### Crystals that contain strontium: formation energy, density, volume per atom and band gap

For 15 crystals that contain strontium, the formation energy, density, volume per atom and band gap were calculated with rev-vdW-DF2, using CP2K, and are listed in the table.

| crystal | formation energy (eV/atom) | density (g/cm³) | volume per atom (Å³) | band gap (eV) |
|---|---|---|---|---|
| SrAs2C (R-3m) | 0.2170 | 3.041 | 34.051 | 0.70 |
| SrAg2Si2 (I4/mmm) | −0.2857 | 5.866 | 20.353 | 0.00 |
| Sr2ZnN2 (I4/mmm) | −0.7433 | 4.635 | 19.247 | 0.71 |
| SrAl2Te4 (I422) | −0.9022 | 4.636 | 33.364 | 1.57 |
| SrSnS3 (R3m) | −0.9359 | 4.057 | 24.765 | 0.22 |
| SrCaAsI (Pmm2) | −1.2490 | 3.077 | 44.460 | 0.59 |
| SrMg3Se4 (Pm-3m) | −1.3328 | 4.053 | 24.399 | 0.98 |
| SrAlGaS4 (P4/nbm) | −1.4740 | 3.127 | 23.714 | 2.39 |
| Sr3MgSe4 (Pm-3m) | −1.8268 | 4.298 | 29.127 | 0.44 |
| SrSiS2F2 (Pmn2_1) | −2.0514 | 2.986 | 20.186 | 2.16 |
| SrCaBr4 (R-3m) | −2.3495 | 3.862 | 32.051 | 3.78 |
| CsSrBrCl2 (P4mm) | −2.4279 | 3.200 | 38.532 | 4.50 |
| SrCaBr2Cl2 (R3m) | −2.4914 | 3.366 | 29.467 | 4.34 |
| SrCaBrCl3 (R3m) | −2.5730 | 3.081 | 28.205 | 4.62 |
| SrCaCl4 (R-3m) | −2.6673 | 2.779 | 26.843 | 4.95 |

On the whole, the formation energy and the band gap move in opposite directions: a higher formation energy mostly goes with a smaller band gap. The trend does not hold for SrAl2Te4 and Sr3MgSe4. Although SrAl2Te4 has a higher formation energy (−0.9022 eV/atom versus −1.8268 eV/atom), its band gap is larger, at 1.57 eV compared with 0.44 eV. The band gap ranges from 0.00 eV for SrAg2Si2 to 4.95 eV for SrCaCl4. Not all of these crystals have necessarily been made. Calculations like these cannot tell, and some exist only on paper.